Listed in the table are the basal-plane product of resistivity and mean free path, Drude plasma energy and volume per atom of 14 crystals of space group P3m1, computed with PBEsol using the VASP code. Unlike the other columns, the mean atomic mass needs no calculation of this kind, since it is fixed by the formula.

| crystal | basal-plane product of resistivity and mean free path (×10⁻¹⁶ Ω m²) | Drude plasma energy (eV) | mean atomic mass (u) | volume per atom (Å³) |
|---|---|---|---|---|
| Ga2Cu3Ag | 7.480 | 8.2 | 73.0 | 13.733 |
| In2CuAg | 8.735 | 8.1 | 100.3 | 19.194 |
| CuAgPt | 7.722 | 7.0 | 122.2 | 14.359 |
| TaMoN | 7.307 | 6.7 | 97.0 | 12.672 |
| CuAgPdBi | 11.129 | 6.5 | 121.7 | 18.390 |
| AlRh | 5.918 | 5.9 | 64.9 | 14.236 |
| Co2NiRu | 5.759 | 5.7 | 69.4 | 11.242 |
| TaNbMo2C2 | 11.984 | 5.2 | 81.6 | 12.964 |
| Al3NiRhIr | 11.241 | 5.1 | 72.5 | 12.889 |
| Al3CoNiCu | 11.212 | 4.9 | 43.7 | 11.938 |
| InNi3AuBi | 11.303 | 4.6 | 116.1 | 15.303 |
| NbCrMo2C2 | 9.873 | 4.6 | 60.1 | 11.992 |
| HfTaNb2C2 | 15.379 | 3.1 | 94.9 | 14.184 |
| Sn5C | 33.325 | 2.7 | 100.9 | 28.148 |

- A higher Drude plasma energy and a smaller basal-plane product of resistivity and mean free path tend to go together in these crystals, even if not every crystal fits the pattern.
- One exception is worth pointing out: In2CuAg has a higher Drude plasma energy than Co2NiRu (8.1 eV against 5.7 eV), but its basal-plane product of resistivity and mean free path is larger, 8.735 ×10⁻¹⁶ Ω m² compared with 5.759 ×10⁻¹⁶ Ω m².
- Comparing TaNbMo2C2 with NbCrMo2C2 gives another counterexample. The Drude plasma energy of TaNbMo2C2, at 5.2 eV, is higher than the 4.6 eV of NbCrMo2C2, whereas its basal-plane product of resistivity and mean free path, at 11.984 ×10⁻¹⁶ Ω m², is larger than the 9.873 ×10⁻¹⁶ Ω m² found for NbCrMo2C2.
- The Drude plasma energy is highest for Ga2Cu3Ag (8.2 eV) and lowest for Sn5C (2.7 eV).
- The mean Drude plasma energy is 7.4 eV for the 4 crystals that contain silver and 4.8 eV for all other crystals in the table.